Computed values for point defects in crystals that contain oxygen: maximum gap near the Fermi level and maximum atomic spin moment

Calculations with TPSS in VASP gave the maximum gap near the Fermi level and maximum atomic spin moment of 13 point defects in crystals that contain oxygen. The table below shows the results. All structures were first relaxed with PBE. The values were then calculated on these structures.

```
crystal,crystal structure,defect,max. gap near the Fermi level (eV),max. spin moment of an atom (μB)
SrTiO3,cubic perovskite,"Sr vacancy, cell of 39 atoms",2.03,0.000
CaMg2S3O12,P6_3/m,"Li-doped, cell of 36 atoms",6.11,0.057
SnSiO4,P2,"Sb-doped, cell of 36 atoms",1.37,0.205
Al2GaInO6,R3,"Pb-doped, cell of 40 atoms",1.49,0.231
KO,P-62m,"Cl-doped, cell of 36 atoms",2.82,0.256
KBe2BO3F2,R32,"Ge-doped, cell of 36 atoms",3.70,0.339
BaSrTi2O6,I4mm,16.7% As,0.58,0.346
Al2O3,R-3,6.25% Ge,3.24,0.370
MgCO3,R-3c,"Li interstitial, cell of 41 atoms",2.81,0.374
SiGe2SnO8,Cmm2,"Ge vacancy (site 1 of 2), cell of 23 atoms",1.58,0.582
HfGe2SnO8,C222,"Ge vacancy, cell of 35 atoms",1.70,0.583
Y2TaNbO8,P2,"Nb-on-Y antisite (site 2 of 2), cell of 24 atoms",3.24,1.128
InNi2SbO6,R3,"Sb vacancy, cell of 39 atoms",0.24,1.536
```

The maximum gap near the Fermi level does not follow the maximum atomic spin moment in any clear way here. The maximum atomic spin moment of the Sb vacancy in InNi2SbO6 is 1.536 μB. This is the largest value in the table. The maximum atomic spin moment of the Sr vacancy in SrTiO3 is the smallest, at 0.000 μB.